We used GPAW with PBEsol to calculate the density of states near the Fermi level and product of resistivity and mean free path of 15 crystals that contain copper. The table shows the values.

| crystal | DOS within 0.2 eV of the Fermi level (states/eV per atom) | resistivity × mean free path (×10⁻¹⁶ Ω m²) |
|---|---|---|
| AlCu3 (P4/mmm) | 0.30 | 6.996 |
| Al3Cu (Cmmm) | 0.34 | 6.702 |
| Al3CuAg (P3m1) | 0.29 | 12.977 |
| AlCu2Ag (Heusler) | 0.26 | 7.570 |
| ZnCu2P2 (I4/mmm) | 0.31 | 10.888 |
| CuRuW2 (I4/mmm) | 0.82 | 9.548 |
| Cu3Ag (Cmmm) | 0.30 | 7.491 |
| Cu3Pd (Cu3Au type) | 0.38 | 8.050 |
| MgCuBi (half-Heusler) | 0.19 | 27.591 |
| BaGa3Cu (I4mm) | 0.42 | 12.905 |
| CuPd (R-3m) | 0.48 | 8.043 |
| AlCoCu (P3m1) | 0.87 | 9.321 |
| LaCu2 (P6/mmm) | 0.61 | 11.040 |
| CoCu (WC type) | 1.04 | 6.216 |
| TiCu (P3m1) | 0.99 | 14.324 |

The largest product of resistivity and mean free path in the table is that of MgCuBi, 27.591 ×10⁻¹⁶ Ω m². The smallest is that of CoCu, 6.216 ×10⁻¹⁶ Ω m². We find no clear link between the product of resistivity and mean free path and the density of states near the Fermi level here.